Current results on formation energy and lattice parameter a for crystals of space group P6_3/mcm that contain antimony

The table below lists the formation energy and lattice parameter a I have calculated so far for 16 crystals of space group P6_3/mcm that contain antimony, using PBE in VASP 6.6.1. I list the mean atomic mass for reference. It comes from the chemical formula, not from the calculations.

```
crystal,mean atomic mass (u),formation energy (eV/atom),a (Å)
Zr5CoSb3,98,-0.68,8.637
Li8NiSb3,40,-0.44,7.752
La5CoSb3,124,-0.87,9.562
Sc5PtSb3,87,-0.92,8.721
Y5CoSb3,97,-0.81,9.077
Sm3VSb5,123,-0.75,9.283
V5CoSb3,75,0.03,7.950
Zr5Bi3Sb,134,-0.43,9.005
Zr3Fe2Sb3P,87,-0.45,8.399
Zr5FeSb3,97,-0.63,8.649
Hf5NiSb3,146,-0.52,8.564
Zr3Ti2NiSb3,88,-0.65,8.480
Ho2Hf3CrSb3,143,-0.36,8.807
Zr5NiSb3,98,-0.72,8.620
Ti5CoSb3,74,-0.49,8.186
Sc5NiSb3,72,-0.79,8.589
```

Broadly, a crystal with a larger lattice parameter a also has a higher mean atomic mass in these results. I note an exception in Y5CoSb3 compared with Hf5NiSb3: its lattice parameter a is larger (9.077 Å versus 8.564 Å), while its mean atomic mass is lower (97 u versus 146 u). The lattice parameter a of Hf5NiSb3, 8.564 Å, is close to that of Zr5NiSb3, 8.620 Å. The mean atomic mass is not, since I get 146 u and 98 u. Among these results, Li8NiSb3 has the smallest lattice parameter a (7.752 Å) and La5CoSb3 the largest lattice parameter a (9.562 Å).